Band gap, elastic constant C11 and mean nearest-neighbour distance across crystals that contain beryllium

The table collects PBE results from VASP for the band gap, elastic constant C11 and mean nearest-neighbour distance of 15 crystals that contain beryllium. The mean atomic mass is fixed by the formula and needs no calculation.

```
crystal              band gap (eV)  mean atomic mass (u)  C11 (GPa)  mean nearest-neighbour distance (Å)
Be2HgTe2S (P3m1)               0.0                    84         55                                2.366
TiBeCo2 (Heusler)              0.0                    44        323                                2.417
BePd (CsCl type)               0.0                    58        240                                2.450
Be5Pd (F-43m)                  0.0                    25        332                                2.237
Be2B (antifluorite)            0.0                    10        266                                1.979
Be3HgSeS3 (P3m1)               0.2                    50        118                                2.186
Be2Hg2SeS3 (P3m1)              0.5                    74         81                                2.294
Be3HgS4 (P3m1)                 1.0                    44        125                                2.150
Zn2BeHgS4 (P3m1)               1.1                    59         97                                2.290
Be2C (antifluorite)            1.2                    10        569                                1.875
Be2TeS (P-4m2)                 1.6                    44        147                                2.238
ZnBe3Te3S (R3m)                1.7                    63        114                                2.322
ZnBe3Se3S (R3m)                2.6                    45        141                                2.221
BeSe (zinc blende)             2.7                    44        127                                2.244
MgBe3O4 (P3m1)                 4.6                    14        296                                1.666
```

The data show a broad trend in which the mean atomic mass is lower where the elastic constant C11 is higher. BePd departs from this trend: its elastic constant C11 is higher than that of Be3HgS4 (240 GPa against 125 GPa), yet its mean atomic mass is higher (58 u against 44 u). Crystals that contain sulfur, 8 in number, reach a mean elastic constant C11 of 110 GPa, while the others reach 308 GPa.